### Calculated ionisation energy, electron affinity and minimum direct gap for films that contain zinc

This table covers 9 films that contain zinc. Its columns hold the ionisation energy, electron affinity and minimum direct gap, which we obtain from HSE06@PBE calculations in GPAW 26.7.0. The structures come from an earlier relaxation with PBE.

```
crystal,crystal structure,film,ionisation energy (eV),electron affinity (eV),minimum direct gap (eV)
Zn3Be3Se2S4(010),Cm,11.2 Å,6.819,2.955,3.978
Zn2SeS(10-10),P6_3mc,6.8 Å,6.363,3.606,2.757
Ca4ZnO5(110),I4/m,21.1 Å,4.864,1.171,3.751
ZnSb(010),Pbca,7.8 Å,4.858,4.244,1.227
Zn3TeSeS(010),Cm,4.1 Å,6.450,2.969,3.482
ZnBeO2(110),I-42d,9.1 Å,7.769,3.360,4.542
Zn3CdHg2Se6(010),Cm,6.3 Å,6.251,4.190,2.061
ZnCdHgTe3(010),–,"9 Å, Te at the surface",5.552,3.833,1.720
MgZn3O4(010),Cm,4.9 Å,7.317,3.752,3.566
```

Where the minimum direct gap is larger, the electron affinity tends to be smaller. ZnBeO2(110) and Ca4ZnO5(110) break the tendency. The minimum direct gap is larger for ZnBeO2(110) (4.542 eV, against 3.751 eV), while the electron affinity is larger for ZnBeO2(110) (3.360 eV, against 1.171 eV). On average, the electron affinity is 2.761 eV for the 3 crystals that contain oxygen and 3.633 eV for the others.